Antimony-doped crystals and their substitution energy, distance to the site's neighbours and change in volume per atom

The following table gives the substitution energy, distance to the site's neighbours and change in volume per atom for 11 antimony-doped crystals. Every entry is the result of a SevenNet-0 calculation performed with SevenNet.

| crystal | crystal structure | defect | substitution energy (eV) | mean distance to neighbours (Å) | change in volume (%) |
|---|---|---|---|---|---|
| GePb | zinc blende | Sb-doped, cell of 32 atoms | -0.4 | 2.99 | 1.61 |
| Si3Ge2 | R-3m | Sb-doped, cell of 30 atoms | 0.5 | 2.62 | 1.50 |
| MgZn4Te5 | R3m | Sb-doped, cell of 30 atoms | 0.9 | 2.63 | 0.21 |
| PbTe | rock salt | Sb-doped, cell of 32 atoms | 1.0 | 3.23 | -0.35 |
| SnSiO4 | C222_1 | Sb-doped, cell of 24 atoms | 1.1 | 1.95 | -1.25 |
| GeO2 | P4_2/mnm | Sb-doped, cell of 24 atoms | 1.6 | 2.01 | 4.40 |
| Cr4AlCuS8 | F-43m | Sb-doped, cell of 28 atoms | 2.3 | 2.65 | 2.69 |
| Si3Ge3N8 | Cc | Sb-doped, cell of 28 atoms | 2.5 | 2.01 | 2.63 |
| Si2GeN4 | P2_1/m | Sb-doped, cell of 28 atoms | 2.7 | 2.00 | 2.90 |
| TaNbVN3 | P3m1 | Sb-doped, cell of 24 atoms | 4.7 | 2.41 | 2.21 |
| Mg4ZnO5 | R-3m | Sb-doped, cell of 40 atoms | 7.6 | 2.32 | 4.90 |

- On the whole, crystals with a higher substitution energy also have a larger change in volume per atom, although the rule is not without exceptions.
- I note an exception in Sb-doped SnSiO4 and Sb-doped GePb. Although Sb-doped SnSiO4 has a higher substitution energy (1.1 eV) than Sb-doped GePb (-0.4 eV), its change in volume per atom of -1.25 % is smaller than the 1.61 % found for Sb-doped GePb.
- The substitution energy ranges from -0.4 eV for Sb-doped GePb to 7.6 eV for Sb-doped Mg4ZnO5.

The defects are neutral, and their energies are for atoms exchanged with the pure elements.